### The elastic constant C44 and transverse speed of sound of crystals that contain scandium

This table holds calculated elastic constant C44 and transverse speed of sound for 9 crystals that contain scandium. The method was MACE-MPA-0, run in MACE 0.3.16. Mean atomic mass depends only on the formula. It is not a result of the calculations.

| crystal | structure | mean atomic mass (u) | C44 (GPa) | transverse speed of sound (km/s) |
|---|---|---|---|---|
| Sc5InN6 | P-3m1 | 35.30 | 115.8 | 5.2 |
| ScGaO3 | R-3c | 32.54 | 62.9 | 3.8 |
| ScPtSb | half-Heusler | 120.60 | 56.9 | 2.3 |
| LaSc2GaO6 | R3 | 39.45 | 58.9 | 3.4 |
| YSc4N5 | I4/m | 33.88 | 156.9 | 5.7 |
| YSc2AlN4 | R-3m | 32.73 | 123.4 | 5.1 |
| La3ScN | Pm-3m | 95.14 | 36.5 | 2.3 |
| BaSc2B2O7 | R32 | 30.07 | 9.1 | 2.6 |
| LaScAl2O6 | P4/mmm | 33.38 | 97.9 | 4.4 |

- For YSc4N5, the elastic constant C44 is 156.9 GPa. No other crystal here reaches that. At the other end stands BaSc2B2O7, with 9.1 GPa.
- In most pairs of crystals, the one with the higher elastic constant C44 also has the higher transverse speed of sound.
- ScPtSb is an exception. Its elastic constant C44 is higher than that of BaSc2B2O7, 56.9 GPa against 9.1 GPa. Yet its transverse speed of sound is lower, 2.3 km/s against 2.6 km/s.
- The mean elastic constant C44 is 108.2 GPa for the 4 crystals that contain nitrogen. It is 57.1 GPa for the remaining ones.